The calculations used rev-vdW-DF2 as implemented in VASP. They were carried out for 11 crystals of four elements. The table gives the resulting minimum direct gaps. Before these calculations, all structures were relaxed with PBEsol. Unlike the other columns, the mean atomic mass is fixed by the formula.

```
crystal,structure,minimum direct gap (eV),mean atomic mass (u)
Cs2Pb2Br5Cl,Fmm2,1.772,111.52
ZrTiPb2O6,Pmm2,2.319,64.95
HfSiN2O,Cc,3.550,50.12
Sr2ZrSnO6,P4mm,3.062,48.12
Sr2ZrSnO6,Amm2,3.032,48.12
Sr2TiSnO6,Pmm2,2.845,43.78
SiGeN2O,Cc,3.838,28.95
VZn2BO6,R3,2.628,28.85
TiSiN2O,Cc,2.494,23.99
Ca2VBO6,R3,2.861,23.79
VBe2BO6,R3,3.024,17.58
```

SiGeN2O has the largest minimum direct gap of the table, 3.838 eV. Cs2Pb2Br5Cl has the smallest, 1.772 eV. The minimum direct gaps and the mean atomic masses of these crystals appear unrelated.

Limitation: the calculations say nothing about whether the crystals can be made. Some exist only on paper.